# Calculated bulk modulus, shear modulus and Poisson's ratio for crystals that contain molybdenum

The following table covers 18 crystals that contain molybdenum. It shows their calculated bulk modulus, shear modulus and Poisson's ratio, obtained with PBE in VASP 6.6.1. The mean atomic mass is not a calculated result. It follows directly from the formula of each crystal.

```
crystal             mean atomic mass (u)  bulk modulus (GPa)  shear modulus (GPa)  Poisson's ratio
TaAlWMo (F-43m)                    121.9                 212                   34           0.4236
Al4RuMo (Cmmm)                      50.8                 149                   41           0.3746
Ta3Mo (Fm-3m)                      159.7                 211                   64           0.3618
Ta2Mo (Fmmm)                       152.6                 212                   69           0.3540
NbMo (Cmmm)                         94.4                 216                   75           0.3453
AlMoN2 (P3m1)                       37.7                 207                   74           0.3403
TaMo2 (Fmmm)                       124.3                 239                   99           0.3182
NbMo2 (Fmmm)                        94.9                 230                   97           0.3152
TaMo3 (Fm-3m)                      117.2                 246                  107           0.3097
TaWMo2 (Heusler)                   139.2                 257                  114           0.3077
NbW2Mo (Pm)                        139.1                 259                  115           0.3065
Cd3Mo (Cu3Au type)                 108.3                 103                   46           0.3060
CrMo3 (Fm-3m)                       85.0                 255                  117           0.3010
Ta2OsMo (Heusler)                  162.0                 266                  134           0.2850
MoSiAs (P4/nmm)                     66.3                 160                   85           0.2750
Li6MoO6 (R-3)                       18.0                  90                   49           0.2705
AlCo2Mo (P4/mmm)                    60.2                 217                  130           0.2506
MoTeO6 (P4mm)                       39.9                 162                  104           0.2370
```

Ta2OsMo has the highest shear modulus in the table, 134 GPa. At the other end, TaAlWMo has the lowest shear modulus, 34 GPa. On the whole, a higher shear modulus goes with a higher bulk modulus in this table. A few crystals may not follow this. The tendency does not hold everywhere. Take MoSiAs and TaAlWMo. The shear modulus of MoSiAs is 85 GPa and that of TaAlWMo is 34 GPa, so MoSiAs has the higher shear modulus. Even so, the bulk modulus of MoSiAs is lower than that of TaAlWMo, 160 GPa compared with 212 GPa.